We calculate the elastic constant C13, elastic constant C33 and elastic constant C44 of 6 crystals of three elements with vdW-DF3-opt2 in Quantum ESPRESSO 7.5 and collect the values in the table below. The mean atomic mass is not a result of the calculations but follows from the formula.

| crystal | structure | C13 (GPa) | mean atomic mass (u) | C33 (GPa) | C44 (GPa) |
|---|---|---|---|---|---|
| GaAgSe2 | P-4m2 | 49.15 | 83.88 | 80.5 | 20 |
| GaInSe3 | P6_3/mmc | 31.83 | 84.29 | 105.5 | 25 |
| GaInS3 | P6_3/mmc | 43.45 | 56.14 | 136.0 | 35 |
| GaAgTe2 | P-4m2 | 39.64 | 108.20 | 61.4 | 20 |
| ScAlO3 | R3c | 97.40 | 23.99 | 248.9 | 102 |
| InNi2Cu | P4/mmm | 132.87 | 73.94 | 204.5 | 97 |

The table shows a tendency for the elastic constant C44 to increase with the elastic constant C33.